### Calculated Poisson's ratio, mean nearest-neighbour distance and shear modulus for crystals of space group P4/mmm

I ran MACE-MPA-0 calculations in MACE 0.3.16 for 14 crystals of space group P4/mmm, and the table gives their Poisson's ratio, mean nearest-neighbour distance and shear modulus.

```
crystal      Poisson's ratio  mean nearest-neighbour distance (Å)  shear modulus (GPa)
Zr2TaAlW4              0.395                                2.827                41.69
TiCu2W                 0.332                                2.714                56.87
TiTa3Ru2               0.366                                2.762                60.05
CuPt                   0.337                                2.663                62.64
TiCo2PdSi8             0.344                                2.345                49.75
Ba3Zr2SnO9             0.255                                2.283                83.22
ZnPt5Si                0.348                                2.547                65.65
Mn2NiAg                0.319                                2.611                46.72
Ba4Zr3SnO12            0.256                                2.288                83.85
SrMgS2                 0.236                                2.862                36.07
Al6RhIr5               0.311                                2.602               109.41
Ba3HfNb2O9             0.286                                2.249                78.27
Ge2SnPbSe4             0.294                                2.962                24.49
MnFeNiPt               0.294                                2.572                90.04
```

Crystals with a higher shear modulus mostly have a smaller mean nearest-neighbour distance. Against this trend, Al6RhIr5 has a mean nearest-neighbour distance of 2.602 Å, which is larger than the 2.249 Å of Ba3HfNb2O9, although its shear modulus of 109.41 GPa is higher than the 78.27 GPa of Ba3HfNb2O9. Another exception concerns TiTa3Ru2 and Mn2NiAg: TiTa3Ru2 has the higher shear modulus (60.05 GPa against 46.72 GPa), yet its mean nearest-neighbour distance of 2.762 Å is larger than the 2.611 Å of Mn2NiAg. At the top of the shear modulus range is Al6RhIr5 with 109.41 GPa, and at the bottom is Ge2SnPbSe4 with 24.49 GPa.